Here we look at 6 crystals of space group R-3m. The table shows their lattice parameter a and density. We calculated these values with r2SCAN+rVV10, using the unnamed plane-wave code. The mean atomic mass is not a calculated result. It follows directly from the chemical formula.

```
crystal	a (Å)	density (g/cm³)	mean atomic mass (u)
Bi2Te2Se	4.304	7.57	150.4
CoCl2	3.525	3.50	43.3
NiCl2	3.449	3.65	43.2
Sb	4.329	6.59	121.8
Bi	4.521	9.78	209.0
As	3.759	5.67	74.9
```

A pattern appears when we sort by lattice parameter a. As the lattice parameter a becomes larger, the mean atomic mass mostly becomes higher. Some crystals may break the pattern. Be careful with this trend. For Sb, the lattice parameter a is 4.329 Å and the mean atomic mass is 121.8 u. For Bi2Te2Se, the lattice parameter a is 4.304 Å and the mean atomic mass is 150.4 u. Here the larger lattice parameter a comes with a mean atomic mass that is lower. Which crystal has the largest lattice parameter a? The answer is Bi, with 4.521 Å. The smallest lattice parameter a is found for NiCl2, with 3.449 Å.